Results for crystals that contain indium: density, band gap and mean nearest-neighbour distance

The following table gives 11 crystals that contain indium together with their density, band gap and mean nearest-neighbour distance, as obtained from r2SCAN+D3(BJ)-ATM+SOC calculations run in the unnamed code. The mean atomic mass was not obtained from the calculations but simply worked out from each formula.

```
crystal      structure  density (g/cm³)  band gap (eV)  mean nearest-neighbour distance (Å)  mean atomic mass (u)
InTe         rock salt              6.8           0.00                                3.099                121.21
InSe         rock salt              6.5           0.00                                2.915                 96.90
InSb       zinc blende              5.6           0.00                                2.827                118.29
InS          rock salt              5.5           0.00                                2.804                 73.44
In4Te2SeS         P3m1              5.4           0.30                                2.711                103.19
InSe          P6_3/mmc              5.4           0.86                                2.644                 96.90
InP        zinc blende              4.8           1.07                                2.548                 72.90
InS               R-3m              4.6           1.19                                2.523                 73.44
Al2GaInN4        P-6m2              5.3           1.85                                1.991                 36.82
InIrO4          I4_1md              8.8           0.00                                1.955                 61.84
InB5N6            P3m1              3.3           0.00                                1.616                 21.08
```

The mean nearest-neighbour distance is largest for InTe (3.099 Å) and smallest for InB5N6 (1.616 Å). Crystals with a higher mean atomic mass tend to have a larger mean nearest-neighbour distance as well, although the trend is not strict. Not every pair follows this pattern. Compare InSe (P6_3/mmc) and InS (rock salt): InSe (P6_3/mmc) has the higher mean atomic mass, 96.90 u to 73.44 u, and still its mean nearest-neighbour distance, 2.644 Å, is smaller than the 2.804 Å of InS (rock salt). The series InS (rock salt) 2.804 Å, InSe (rock salt) 2.915 Å, InTe 3.099 Å shows a group trend: as the element that changes moves down its group, the mean nearest-neighbour distance grows step by step.